Calculated lattice parameter a and Young's modulus of crystals of space group P2_1 that contain silicon

In this section I turn to 17 crystals of space group P2_1 that contain silicon. Their lattice parameter a and Young's modulus, as listed below, come from calculations with SevenNet-l3i5 that I carried out in SevenNet.

| crystal | a (Å) | Young's modulus (GPa) |
|---|---|---|
| Si3Ge3Sn2 | 6.804 | 68.73 |
| Ru4Si3Ge | 6.727 | 149.33 |
| Ni4Si3Ge | 6.415 | 78.36 |
| SiGeP2O | 5.931 | 48.87 |
| TiSiN2O | 5.637 | 114.38 |
| HfSi2SnO8 | 5.578 | 37.39 |
| SnSiO4 | 5.315 | 25.63 |
| Ru2SiGe | 4.811 | 132.64 |
| PdRuSi2 | 4.800 | 124.53 |
| Ir2SiGe | 4.749 | 83.86 |
| NiRuSiGe | 4.708 | 145.81 |
| CoIrSiGe | 4.630 | 125.08 |
| Mn2SiGe | 4.626 | 170.24 |
| NiRuSi2 | 4.594 | 170.39 |
| CoIrSi2 | 4.566 | 150.85 |
| CoNiSiGe | 4.558 | 132.42 |
| CoRuSi2 | 4.556 | 184.80 |

No crystal in the table exceeds Si3Ge3Sn2 in lattice parameter a (6.804 Å), and none falls below CoRuSi2 (4.556 Å). On the whole, crystals with a larger lattice parameter a have a lower Young's modulus, although there are exceptions.

Consider Ru4Si3Ge and Ir2SiGe. The lattice parameter a is 6.727 Å for Ru4Si3Ge and 4.749 Å for Ir2SiGe, so Ru4Si3Ge has the larger lattice parameter a. Its Young's modulus, however, is higher: 149.33 GPa, as against 83.86 GPa. Ni4Si3Ge and SnSiO4 also run against the tendency: the lattice parameter a is 6.415 Å for Ni4Si3Ge and 5.315 Å for SnSiO4, yet the Young's modulus is 78.36 GPa for Ni4Si3Ge and 25.63 GPa for SnSiO4, so the Young's modulus of Ni4Si3Ge is higher. TiSiN2O and HfSi2SnO8 have nearly the same lattice parameter a, 5.637 Å and 5.578 Å, but clearly different Young's moduli: 114.38 GPa and 37.39 GPa.